# Calculated values: minimum direct gap, mean nearest-neighbour distance and formation energy of crystals that contain magnesium

The table below lists the minimum direct gap, mean nearest-neighbour distance and formation energy of 20 crystals that contain magnesium, calculated with PBE in SIESTA 5.4.2.

\begin{tabular}{lrrr}
\hline
crystal & minimum direct gap (eV) & mean nearest-neighbour distance (Å) & formation energy (eV/atom) \\
\hline
MgCdW2O8 (P2) & 3.0 & 1.912 & -2.1797 \\
Y2MgS4 (P-6m2) & 1.9 & 2.531 & -1.8059 \\
Mg3HgTe4 (R3m) & 0.9 & 2.845 & -0.7072 \\
CaLi2MgP2O8 (P-3) & 5.5 & 1.729 & -2.5407 \\
LaMg2SbO6 (R-3) & 3.0 & 2.092 & -2.3220 \\
MgIr2O4 (spinel) & 1.1 & 2.076 & -1.1188 \\
Mg2ZrSnO6 (P4/mmm) & 0.8 & 2.206 & -1.9876 \\
MgTi2ZnO6 (Cm) & 3.7 & 1.871 & -2.7050 \\
MgZnW2O8 (P2) & 3.0 & 1.894 & -2.2327 \\
MgZn2GeO4 (P-42m) & 1.2 & 2.042 & -1.5231 \\
Mg2Pb2Te3Se (Fmm2) & 1.4 & 2.817 & -0.5834 \\
MgCd2O3 (Cmc2\_1) & 0.8 & 2.148 & -1.6910 \\
MgZnO2 (Pmn2\_1) & 1.9 & 1.998 & -2.0870 \\
Mg6Te5Se (P-3m1) & 1.0 & 2.959 & -0.9007 \\
MgGa2O4 (spinel) & 2.9 & 2.014 & -2.1322 \\
LuYMgO4 (I4mm) & 3.4 & 2.032 & -3.1092 \\
Mg2Hg3Te4Se (Imm2) & 0.5 & 2.771 & -0.5094 \\
Mg3Zn2CdTe6 (Pm) & 1.4 & 2.745 & -0.5991 \\
LaMg2TaO6 (C2/m) & 3.2 & 2.032 & -2.8550 \\
CaMg2Bi2 (P-3m1) & 0.4 & 3.041 & -0.5528 \\
\hline
\end{tabular}

Among these crystals, CaLi2MgP2O8 shows the largest minimum direct gap (5.5 eV), while CaMg2Bi2 shows the smallest (0.4 eV). In most cases, a crystal with a larger minimum direct gap than another has the lower formation energy of the two. Against this tendency, the formation energy of Mg2Pb2Te3Se is higher than that of Mg2ZrSnO6, −0.5834 eV/atom as opposed to −1.9876 eV/atom, even though Mg2Pb2Te3Se has the larger minimum direct gap of the two (1.4 eV as opposed to 0.8 eV). Mg3Zn2CdTe6 likewise departs from the trend. Its minimum direct gap (1.4 eV) is larger than that of MgCd2O3 (0.8 eV), while its formation energy, at −0.5991 eV/atom, is higher than the −1.6910 eV/atom of MgCd2O3. Separating the 13 crystals that contain oxygen from the rest gives mean minimum direct gap values of 2.6 eV and 1.1 eV respectively.